PBEsol calculations with SIESTA 5.4.2 were performed for 19 crystals that contain tellurium, and the resulting density, net spin moment per atom and mean nearest-neighbour distance are given in the table.

```
crystal             density (g/cm³)  net moment per atom (μB)  mean nearest-neighbour distance (Å)
Mn6TeSe4S (P3m1)                4.4                      2.47                               2.5086
CoCu2GeTe4 (I-42m)              6.1                      0.25                               2.5264
Mn2TeSe (P3m1)                  4.7                      2.46                               2.5918
V2TeSe (P-6m2)                  6.6                      1.19                               2.6584
MnZn5Te6 (P3m1)                 5.5                      0.42                               2.6610
NaNiTe2 (C2/c)                  5.5                      0.12                               2.6772
CrPtTe4 (P-3m1)                 8.4                      0.45                               2.6993
VPtTe4 (P2/m)                   8.3                      0.26                               2.7005
VPtTe4 (P-3m1)                  8.3                      0.26                               2.7082
CrAgTe2 (R3m)                   6.8                      0.76                               2.7163
Li2Mn3Te4 (Cm)                  4.9                      1.64                               2.7215
TaVTe4 (P2/m)                   8.2                      0.24                               2.7261
MnTe (zinc blende)              4.9                      2.48                               2.7262
MgMnTe2 (R3m)                   4.3                      1.25                               2.7299
MnCdTe2 (R3m)                   5.4                      1.25                               2.7301
MnCdTe2 (P-4m2)                 5.4                      1.25                               2.7404
NaLiMn3Te4 (Cm)                 4.7                      1.65                               2.7458
Mn2CrTe3 (C2/m)                 6.9                      0.13                               2.7878
LiTiTe2 (P-3m1)                 5.7                      0.18                               2.8151
```

The upper end of the net spin moment per atom range is occupied by MnTe (2.48 μB) and the lower end by NaNiTe2 (0.12 μB). Crystals with a larger net spin moment per atom tend to show a lower density. This tendency is not followed by CrPtTe4 and NaNiTe2. Although the net spin moment per atom of CrPtTe4 is larger (0.45 μB against 0.12 μB), its density of 8.4 g/cm³ is higher than the 5.5 g/cm³ of NaNiTe2. A mean net spin moment per atom of 2.04 μB is found for the 3 crystals that contain selenium, and of 0.79 μB for the others.